This table gathers 15 films that contain aluminium and gives the electron affinity and band gap of each, as PBEsol predicts them in VASP 6.6.1.

```
crystal,crystal structure,film,electron affinity (eV),band gap (eV)
Al2GaP3(11-20),P3m1,5.8 Å,5.2,0.39
AlP(110),zinc blende,13.6 Å,4.8,0.94
Al2In2S5O(100),C2,13.6 Å,4.7,0.94
Al5AsP2N2(11-20),R3m,5.4 Å,4.7,0.54
AlGa2As3(100),Imm2,10.1 Å,4.4,0.69
Al5As4P(010),Cm,8.0 Å,4.4,1.09
AlSb(110),zinc blende,13.1 Å,4.3,0.57
Al3GaIn2N6(10-10),–,"9 Å, In at the surface",4.0,1.18
AlIn2SbAs2(11-20),P3m1,8.6 Å,4.0,0.97
Al3Ga2P5(010),Cm,3.9 Å,3.9,2.00
Al3Ga2As3P2(11-20),R3m,4.0 Å,3.8,1.80
ScAlN2(11-20),–,"8 Å, Al at the surface",3.1,0.62
BaAlAgH6(110),F-43m,5.4 Å,2.9,1.81
AlN(10-10),P6_3/mmc,17.2 Å,2.8,1.87
LiAlO2(11-20),R-3m,14.0 Å,2.2,3.63
```

Sort the crystals by band gap, and their electron affinities mostly run the other way. With a band gap of 1.09 eV, Al5As4P(010) outranks ScAlN2(11-20) at 0.62 eV. Its electron affinity, however, comes out larger: 4.4 eV for Al5As4P(010) against 3.1 eV for ScAlN2(11-20). Between Al2GaP3(11-20), at 0.39 eV, and LiAlO2(11-20), at 3.63 eV, lie the band gaps of all the other crystals.